# A table of films with (010) faces and their maximum atomic spin moment and mean nearest-neighbour distance

The table below lists the maximum atomic spin moment and mean nearest-neighbour distance of 14 films with (010) faces. All values were calculated with PBE in VASP.

```
crystal        crystal structure                    film  max. spin moment of an atom (μB)  mean nearest-neighbour distance (Å)
CoCuAg(010)               P2_1/m                   4.0 Å                               1.9                               2.4570
CrSb2(010)                  Pnnm                  10.3 Å                               3.4                               2.7360
TiCrO4(010)                 Cmmm                   6.5 Å                               2.0                               1.8545
CoNiB(010)                  Ima2                   5.0 Å                               1.3                               1.9774
VWO4(010)                   Cmmm                  10.3 Å                               1.8                               1.9455
Na2CuO2(010)                Immm                   6.8 Å                               0.5                               2.0913
VCrNi4(010)                    –  7 Å, Cr at the surface                               2.7                               2.4643
FeCoB(010)                  Pbcm                   5.0 Å                               2.7                               1.9731
Zn2CrTe3(010)               Imm2                  13.2 Å                               3.6                               2.6448
MnReW2(010)                    –  9 Å, Mn at the surface                               3.0                               2.6364
Fe3Co2Ni(010)               Cmmm                   5.8 Å                               2.9                               2.4254
MnRuP2(010)               Pmc2_1                  12.2 Å                               1.1                               2.2546
FeCo(010)                   Cmmm                   8.1 Å                               2.9                               2.4113
Fe3Co(010)                  Cmmm                   4.0 Å                               2.7                               2.3937
```

As a general tendency, the maximum atomic spin moment is larger where the mean nearest-neighbour distance is larger. The trend is not followed by Na2CuO2(010) and TiCrO4(010). The mean nearest-neighbour distance of Na2CuO2(010) is larger (2.0913 Å, against 1.8545 Å for TiCrO4(010)), while the maximum atomic spin moment of Na2CuO2(010), at 0.5 μB, is smaller than the 2.0 μB of TiCrO4(010).

We find the same kind of exception for CoCuAg(010) and FeCoB(010). With 2.4570 Å, CoCuAg(010) has the larger mean nearest-neighbour distance, while FeCoB(010) has 1.9731 Å. The maximum atomic spin moment of CoCuAg(010), however, is smaller: 1.9 μB against 2.7 μB for FeCoB(010). A similar mean nearest-neighbour distance does not mean a similar maximum atomic spin moment: CoNiB(010) and FeCoB(010) have 1.9774 Å and 1.9731 Å, but 1.3 μB and 2.7 μB. The 3 crystals that contain oxygen have a mean maximum atomic spin moment of 1.4 μB. For the others, the mean is 2.6 μB.